## Density of states near the Fermi level and Fermi velocity of crystals that contain tin

What follows is a table of density of states near the Fermi level and Fermi velocity for 6 crystals that contain tin, computed with LDA in Elk. Before these calculations, the structures were relaxed with rev-vdW-DF2, which is a different method from the one used for the values here. Unlike the other columns, the mean atomic mass is simply worked out from the formula and is not a computed result.

```
crystal           DOS within 0.2 eV of the Fermi level (states/eV per atom)  mean atomic mass (u)  mean Fermi velocity (×10⁵ m/s)
SnTe (NiAs type)                                                       0.16                123.16                            6.04
SnSe (NiAs type)                                                       0.19                 98.84                            6.16
ZnSnS2 (P4mm)                                                          0.19                 62.05                            4.31
SnPbPF (Amm2)                                                          0.26                 93.97                            4.93
CdSnTe2 (P4mm)                                                         0.40                121.58                            4.63
SnPbSbF (Amm2)                                                         0.42                116.67                            6.08
```

The density of states near the Fermi level is highest for SnPbSbF (0.42 states/eV per atom) and lowest for SnTe (0.16 states/eV per atom). If you sort the crystals by mean atomic mass, the density of states near the Fermi level jumps around without any clear trend. Although SnTe and CdSnTe2 hardly differ in mean atomic mass (123.16 u, 121.58 u), they differ clearly in density of states near the Fermi level (0.16 states/eV per atom, 0.40 states/eV per atom).